# Values of maximum gap near the Fermi level, change in volume per atom and substitution energy calculated for point defects in crystals that contain sulfur

For 10 point defects in crystals that contain sulfur, the maximum gap near the Fermi level, change in volume per atom and substitution energy were calculated with r2SCAN+rVV10. The calculations were performed with VASP, and the results are collected in the table.

```
crystal	crystal structure	defect	max. gap near the Fermi level (eV)	change in volume (%)	substitution energy (eV)
SnSeS	P3m1	Al-doped, cell of 24 atoms	0.7	-4.4	-0.490
HfSnS4	P-3m1	Al-doped, cell of 24 atoms	1.1	-2.9	3.647
ZrS2	CdI2 type	W-doped, cell of 27 atoms	0.4	-2.4	4.476
SnS2	P6_3mc	Pt-doped, cell of 24 atoms	1.5	-2.1	0.068
ZnPbS2	R3m	F-doped, cell of 28 atoms	1.1	-1.4	-0.856
ZrHf2Se4S2	P3m1	Sc-doped, cell of 36 atoms	0.5	-1.1	0.398
GeSb2Te3S	R3m	Au-doped, cell of 28 atoms	0.4	-0.1	0.468
WSeS	P-6m2	Cl-doped, cell of 24 atoms	0.6	0.6	1.557
GeS	Pnma	I-doped, cell of 32 atoms	1.2	2.2	1.524
MnPS3	C2/m	Sn-doped, cell of 30 atoms	1.3	3.8	2.083
```

When the crystals are compared by maximum gap near the Fermi level, no consistent trend in the substitution energy is observed. The highest substitution energy in the table is found for W-doped ZrS2, at 4.476 eV, and the lowest for F-doped ZnPbS2, at -0.856 eV.